We start from a table of 14 crystals that contain chlorine. For each one it gives the formation energy and mean nearest-neighbour distance, as calculated with SevenNet-0 in SevenNet.

| crystal | structure | formation energy (eV/atom) | mean nearest-neighbour distance (Å) |
|---|---|---|---|
| KCl | rock salt | -2.0364 | 3.186 |
| Cs2Sr2BrCl5 | I4/mmm | -2.3328 | 3.113 |
| Cs2AgSbCl6 | Fm-3m | -1.3773 | 2.916 |
| BaSr3Mg2P3Cl3 | Cm | -1.4216 | 2.698 |
| K2MgCl4 | I4/mmm | -2.0059 | 2.694 |
| K2ReICl5 | I4mm | -1.2633 | 2.638 |
| Ca2NCl | P-3m1 | -1.5754 | 2.596 |
| YClO | P4/nmm | -3.1143 | 2.538 |
| Zn2PCl | P-4m2 | -0.2738 | 2.459 |
| Lu4PClO4 | C2/m | -3.0315 | 2.295 |
| Os2P2NCl | Pc | -0.0413 | 2.062 |
| TiHClO | Pmm2 | -1.3987 | 1.669 |
| NaLiH4Cl2O2 | Cmcm | -1.4015 | 1.477 |
| Li8H6BrClO6 | Pm | -1.6382 | 1.473 |

The largest mean nearest-neighbour distance in the table is that of KCl, at 3.186 Å. At the other end stands Li8H6BrClO6, with 1.473 Å. For this set, the mean nearest-neighbour distance and the formation energy appear to be unrelated.

Whether all of these crystals can be made is not something such calculations reveal. Some have only been studied on paper.